**Effective hole mass and Young's modulus of crystals that contain oxygen**

This table holds calculated values for 6 crystals that contain oxygen. It gives their effective hole mass and Young's modulus. PBE in GPAW was used. The calculations do not give the mean atomic mass. The formula does.

```
crystal,hole mass (mₑ),Young's modulus (GPa),mean atomic mass (u)
HfO2 (P2_1/c),2.390,253.2,70.16
YTaO4 (Cmmm),2.412,205.7,55.64
SrZrTiPbO6 (Pmm2),0.579,110.0,52.99
YAlO3 (P3m1),1.381,106.3,32.78
MgZn2CdO4 (Pm),0.536,95.4,41.43
GeO2 (P4_12_12),2.904,51.4,34.88
```

The Young's modulus is highest for HfO2 (253.2 GPa) and lowest for GeO2 (51.4 GPa). Crystals with a higher mean atomic mass mostly have a higher Young's modulus. Compare MgZn2CdO4 and YAlO3. MgZn2CdO4 has a higher mean atomic mass, 41.43 u against 32.78 u. Yet its Young's modulus is lower, 95.4 GPa against 106.3 GPa.